# Change in volume per atom and distance to the site's neighbours across point defects in crystals that contain silicon

We calculated the change in volume per atom and distance to the site's neighbours of 14 point defects in crystals that contain silicon with GFN1-xTB, using tblite, and collected the results in the table below.

| crystal | crystal structure | defect | change in volume (%) | mean distance to neighbours (Å) |
|---|---|---|---|---|
| SiC | wurtzite | P-doped, −0.75% biaxial strain in the (0001) plane, cell of 36 atoms | −0.1 | 1.853 |
| SiSn | R3m | 20% Bi | 1.9 | 2.815 |
| TiSi4C5 | R3m | P-doped, cell of 40 atoms | −0.8 | 1.883 |
| Si4Ge3Sn | R3m | Bi-doped, cell of 32 atoms | 0.4 | 2.652 |
| SiGe6Sn | P3m1 | P-doped, cell of 32 atoms | −0.2 | 2.533 |
| Si4SnC5 | P3m1 | Ge-doped, cell of 40 atoms | 0.4 | 2.000 |
| SiGe | Cm | Al-doped, cell of 24 atoms | 1.4 | 2.483 |
| SiGe5Sn2 | P3m1 | 25% In | −1.0 | 2.675 |
| Si3Ge2C | Imm2 | 6.67% Ga, +1.6% biaxial strain in the (001) plane | 1.3 | 2.464 |
| Si2GeSn | P3m1 | 12.5% Bi | 0.5 | 2.662 |
| Si5Ge3 | Pm | 8.33% As | −0.8 | 2.485 |
| Si4GeSnC4 | Cm | N-doped, cell of 30 atoms | −0.5 | 1.960 |
| SiGe15 | Pm | 6.67% P | −1.2 | 2.494 |
| SiGe4 | R-3m | Ga-doped, cell of 30 atoms | 0.4 | 2.535 |

SiSn with 20% Bi has the largest distance to the site's neighbours in the table, at 2.815 Å. P-doped SiC has the smallest distance to the site's neighbours, at 1.853 Å. The change in volume per atom does not follow the distance to the site's neighbours in any clear way. In the table, 5 crystals contain carbon. Their mean distance to the site's neighbours is 2.032 Å, compared with 2.593 Å for the rest. Al-doped SiGe and SiGe15 with 6.67% P have nearly the same distance to the site's neighbours (2.483 Å and 2.494 Å) but clearly different change in volume per atom (1.4 % and −1.2 %).